# Density of states near the Fermi level and volume per atom for a set of crystals of space group I4/mmm

The table lists density of states near the Fermi level and volume per atom for 9 crystals of space group I4/mmm, calculated with r2SCAN in the unnamed code.

| crystal | DOS within 0.2 eV of the Fermi level (states/eV per atom) | volume per atom (Å³) |
|---|---|---|
| YRh2Si2 | 0.412 | 16.251 |
| LuC2 | 0.223 | 12.698 |
| Zr3TiN4 | 0.371 | 11.503 |
| HfRu2Si2 | 0.303 | 15.329 |
| Al2Ni5Cu | 0.713 | 11.064 |
| MnFe2Pt5 | 0.571 | 14.583 |
| LaPt2B2C | 0.337 | 13.505 |
| YNi2Ge2 | 0.623 | 15.900 |
| In4Ag3 | 0.334 | 21.972 |

Al2Ni5Cu has the highest density of states near the Fermi level, at 0.713 states/eV per atom. LuC2 has the lowest, at 0.223 states/eV per atom. Volume per atom and density of states near the Fermi level show no consistent connection in these data.